## The maximum atomic spin moments of crystals of space group R-3c that contain oxygen

For 10 crystals of space group R-3c that contain oxygen, the maximum atomic spin moments come from calculations with r2SCAN in VASP. The table collects them. Before these calculations, the structures had been relaxed with PBE+U. The mean atomic mass comes from the formula, not from the calculations.

```
crystal    max. spin moment of an atom (μB)  mean atomic mass (u)
Ba3MnPdO6                              4.49                    61
Cd3CoNiO6                              1.04                    50
Sr3YNiO6                               1.04                    46
Ca3NiIrO6                              1.58                    42
Sr3ScCoO6                              0.00                    42
Ca3FeRhO6                              4.01                    34
Ca3YCrO6                               2.79                    32
Ca3CrFeO6                              3.97                    29
Ca3ScCrO6                              2.77                    28
CaCr2B2O7                              2.73                    23
```

The maximum atomic spin moment does not follow the mean atomic mass in any clear way here. The largest maximum atomic spin moment belongs to Ba3MnPdO6, at 4.49 μB. The smallest belongs to Sr3ScCoO6, at 0.00 μB. Not every crystal here is known to exist. Some are only hypothetical, and the calculations cannot tell which can be made.